**Ionisation energy and minimum direct gap of films with (010) faces that contain tin**

This table gives calculated ionisation energy and minimum direct gap of 11 films with (010) faces that contain tin. The calculations were done with PBE in the unnamed plane-wave code.

```
crystal           crystal structure             film  ionisation energy (eV)  minimum direct gap (eV)
SiSn(010)                      Amm2  6.4 Å, H-capped                    4.34                     0.39
SnPb4Te2S3(010)                I4mm            6.2 Å                    3.88                     0.61
Ge2Sn2C(010)                     Cm            3.9 Å                    4.50                     0.61
SiGe2Sn3C6(010)                  Cm           15.3 Å                    4.98                     0.66
GeSnSb2Te5(010)                  Cm            6.2 Å                    4.54                     0.85
GeSn(010)                    P2_1/m  6.6 Å, H-capped                    4.65                     0.96
Ge2SnTe2S(010)                   Cm            8.4 Å                    4.75                     1.01
Si3Ge3Sn2C2(010)                 Cm            3.8 Å                    4.77                     1.11
SnSiO4(010)                    Cmmm           13.0 Å                    7.26                     1.46
SiGeSn(010)                      Cm  6.3 Å, H-capped                    4.76                     1.52
HfSnO4(010)                    Cmmm            6.9 Å                    7.53                     2.61
```

No crystal in the table exceeds the ionisation energy of HfSnO4(010), 7.53 eV, and none falls below that of SnPb4Te2S3(010), 3.88 eV. A higher ionisation energy tends to come with a larger minimum direct gap. SiGe2Sn3C6(010) and Ge2SnTe2S(010) go against this. SiGe2Sn3C6(010) has the higher ionisation energy (4.98 eV against 4.75 eV), yet its minimum direct gap, 0.66 eV, is smaller than that of Ge2SnTe2S(010), 1.01 eV. Splitting the table by whether the crystals contain germanium gives a mean ionisation energy of 4.71 eV for those 7 and 5.75 eV for the others.